# Densities of states near the Fermi level in crystals that contain nitrogen, calculated values

This entry gives densities of states near the Fermi level for 14 crystals that contain nitrogen. The values come from PBE calculations in GPAW. Structures were relaxed with PBEsol before these calculations. The mean atomic mass is not a calculated result. It follows from the formula.

```
crystal	DOS within 0.2 eV of the Fermi level (states/eV per atom)	mean atomic mass (u)
CdNi3N (Pm-3m)	0.634	60
NbMoN2 (P3m1)	0.595	54
GaInSbN (R3m)	0.198	80
Ni4N (Pm-3m)	1.522	50
InB3N4 (P3m1)	0.164	25
RuMoCN (P-6m2)	0.695	56
VW2N3 (P-6)	0.823	77
GaInSbN (P3m1)	0.202	80
Ta2WN3 (P-6m2)	0.368	98
HfWN2 (P-6m2)	0.316	98
HfMo3N4 (P-3m1)	0.355	65
Ga3AsPN (P3m1)	0.087	55
Ti2NbN3 (I4/mmm)	0.425	38
TaNb2N3 (P-6m2)	0.089	68
```

Ni4N has the highest density of states near the Fermi level in the table, 1.522 states/eV per atom. Ga3AsPN has the lowest density of states near the Fermi level, 0.087 states/eV per atom. The density of states near the Fermi level does not follow the mean atomic mass in any clear way in these data.

Compare RuMoCN with Ga3AsPN. Mean atomic mass: 56 u and 55 u, nearly the same. Density of states near the Fermi level: 0.695 states/eV per atom and 0.087 states/eV per atom, clearly different. The 3 crystals that contain gallium have a mean density of states near the Fermi level of 0.162 states/eV per atom. The others have a mean density of states near the Fermi level of 0.544 states/eV per atom.